PBE+U calculations in VASP 6.6.1 give the formation energy, band gap on the k-point mesh and maximum atomic spin moment shown below for 12 crystals that contain oxygen. Gaps under 0.1 eV are given as zero. Mean atomic masses come directly from the formulas, not from the calculations.

```
crystal             mean atomic mass (u)  formation energy (eV/atom)  gap on the k-point mesh (eV)  max. spin moment of an atom (μB)
Sr2NbNiO6 (Fm-3m)                  42.28                      -2.708                           0.0                               1.5
NaNbV3O9 (Pmn2_1)                  29.48                      -2.582                           1.3                               1.1
NaNi2P2O8 (P2_1/c)                 25.41                      -2.146                           0.0                               1.8
V8ZnCu3O16 (C2)                    32.84                      -2.136                           0.0                               1.9
Na2NiC2O6 (R-3)                    20.43                      -1.893                           3.9                               1.8
NaSrNiO3 (Cmce)                    36.22                      -1.855                           2.1                               2.0
VNi4GeO8 (Imm2)                    34.74                      -1.711                           1.4                               1.8
Cs2Rb6VO6 (P6_3cm)                 61.70                      -1.615                           0.0                               0.0
Na12Li2Mn2O9 (P-3)                 21.75                      -1.607                           1.0                               4.5
Cr3NiAg2O8 (R-3m)                  39.89                      -1.546                           0.0                               2.8
Cr2Co3BiO8 (R-3m)                  44.13                      -1.488                           0.0                               2.7
CoPt2IrO6 (Cmmm)                   73.73                      -1.014                           0.0                               2.7
```

A higher formation energy mostly goes with a larger maximum atomic spin moment. This does not hold for Cs2Rb6VO6 and NaNi2P2O8. Although Cs2Rb6VO6 has the higher formation energy (-1.615 eV/atom against -2.146 eV/atom), its maximum atomic spin moment of 0.0 μB is smaller than the 1.8 μB of NaNi2P2O8. Cs2Rb6VO6 and Na12Li2Mn2O9 have nearly the same formation energy (-1.615 eV/atom, -1.607 eV/atom) but clearly different maximum atomic spin moments (0.0 μB, 4.5 μB). Averaged over the 4 crystals that contain vanadium, the maximum atomic spin moment is 1.2 μB. For the rest it is 2.5 μB.